For 11 crystals that contain chlorine, the band gaps given here were obtained from PBE0@PBE calculations carried out with GPAW. Each structure entered these calculations after a prior relaxation with r2SCAN. The mean atomic mass listed in the table is not a result of the calculations but follows directly from the chemical formula.

```
crystal         structure  band gap (eV)  mean atomic mass (u)
Na2ClF             P4/mmm          7.770                  25.1
CaCl2                Pnnm          7.946                  37.0
CsMgCl3              R-3m          7.186                  52.7
BaClF              P4/nmm          7.659                  63.9
Cs3Mg3Br5Cl4          P-1          6.143                  67.5
BaCl2                Pnma          7.140                  69.4
AgCl          zinc blende          3.487                  71.7
PbHCl              P4/nmm          3.014                  81.2
PbClF              P4/nmm          5.238                  87.2
Ba2TlPCl2           P-6m2          2.014                  96.8
Cs2Sn2IBr4Cl       P4/mmm          1.769                  98.5
```

The band gap and the mean atomic mass tend to move in opposite directions: where the band gap is larger, the mean atomic mass is mostly lower. This is not without exceptions. CaCl2, whose band gap of 7.946 eV is larger than that of Na2ClF (7.770 eV), has a mean atomic mass of 37.0 u, which is higher than the 25.1 u of Na2ClF. At one end of the range stands CaCl2, whose band gap of 7.946 eV is the largest in the table, and at the other end Cs2Sn2IBr4Cl, with 1.769 eV. Although the band gap of Na2ClF (7.770 eV) is almost equal to that of BaClF (7.659 eV), their mean atomic masses differ markedly, at 25.1 u and 63.9 u.